Below are 7 crystals of space group R3 with their band gaps. The values come from calculations with optB86b-vdW+U, run in VASP 6.6.1. The geometries come from an earlier relaxation with PBEsol. The mean atomic mass is not a calculated result. It follows from the formula.

```
crystal       mean atomic mass (u)  band gap (eV)
Mg2ZrTiO6                     28.4          3.723
ZrTiMn2O6                     34.5          1.767
Li4TaV2BiO12                  35.6          1.464
ZrTiZn2O6                     36.6          3.480
Sc2AlBiO6                     42.2          2.558
ScTiAlBiO6                    42.5          0.000
Ti2AlBiO6                     42.8          0.000
```

A larger band gap goes with a lower mean atomic mass in most cases here. This does not hold for ZrTiZn2O6 and ZrTiMn2O6. ZrTiZn2O6 has the larger band gap of the two, 3.480 eV against 1.767 eV. Its mean atomic mass of 36.6 u is higher than the 34.5 u of ZrTiMn2O6.